# Net spin moment per atom and formation energy in crystals that contain oxygen, calculated values

Values of net spin moment per atom and formation energy for 9 crystals that contain oxygen. They were calculated in VASP with PBEsol. The mean atomic mass is not a calculated result. It follows from the formula.

\begin{tabular}{lrrrr}
\hline
crystal & structure & net moment per atom (μB) & mean atomic mass (u) & formation energy (eV/atom) \\
\hline
ZnCoO2 & P3m1 & 0.73 & 39.1 & -1.0376 \\
MnFe2O4 & F-43m & 1.11 & 32.9 & -1.3065 \\
HfRuPb2O6 & Fm-3m & 0.20 & 79.0 & -1.8496 \\
CrO2 & rutile & 0.67 & 28.0 & -1.9999 \\
SmAgO2 & P6\_3/mmc & 1.25 & 72.6 & -2.0664 \\
V2ZnO4 & I4\_1/amd & 0.00 & 33.0 & -2.1338 \\
Mg3MnO4 & C2/m & 0.00 & 24.0 & -2.4212 \\
TiTaO4 & Cmmm & 0.10 & 48.8 & -2.9574 \\
Hf2TiVO8 & Cm & 0.08 & 48.6 & -3.1600 \\
\hline
\end{tabular}

A higher formation energy mostly goes with a larger net spin moment per atom in this table. An example that breaks the trend is ZnCoO2, whose formation energy of −1.0376 eV/atom is higher than the −2.0664 eV/atom of SmAgO2, but whose net spin moment per atom of 0.73 μB is smaller than the 1.25 μB of SmAgO2.